### Table: Fermi velocity, density of states near the Fermi level and volume per atom for crystals of space group R3m that contain carbon

I calculated the Fermi velocity, density of states near the Fermi level and volume per atom of 8 crystals of space group R3m that contain carbon with PBEsol in VASP 6.6.1. The results are in the table.

| crystal | mean Fermi velocity (×10⁵ m/s) | DOS within 0.2 eV of the Fermi level (states/eV per atom) | volume per atom (Å³) |
|---|---|---|---|
| Ge3C | 4.4 | 0.156 | 17.350 |
| ZrCrSiC | 2.1 | 0.639 | 13.088 |
| NbGaGeC | 4.0 | 0.564 | 16.112 |
| ZrMoSiC | 3.3 | 0.435 | 14.221 |
| ZrWSiC | 3.6 | 0.405 | 14.265 |
| MoSiC2 | 3.1 | 0.398 | 11.485 |
| NbCrCN | 3.4 | 0.408 | 9.721 |
| TaWSiC | 4.3 | 0.710 | 13.331 |

- Ge3C has the largest volume per atom in the table (17.350 Å³). The smallest volume per atom belongs to NbCrCN (9.721 Å³).
- There is a tendency for the volume per atom to be larger in crystals whose Fermi velocity is higher.
- An exception is NbCrCN: its Fermi velocity is higher than that of ZrCrSiC (3.4 ×10⁵ m/s against 2.1 ×10⁵ m/s), yet its volume per atom is smaller (9.721 Å³ against 13.088 Å³).
- The volume per atom increases step by step along ZrCrSiC 13.088 Å³, ZrMoSiC 14.221 Å³, ZrWSiC 14.265 Å³, where only one element moves down a group.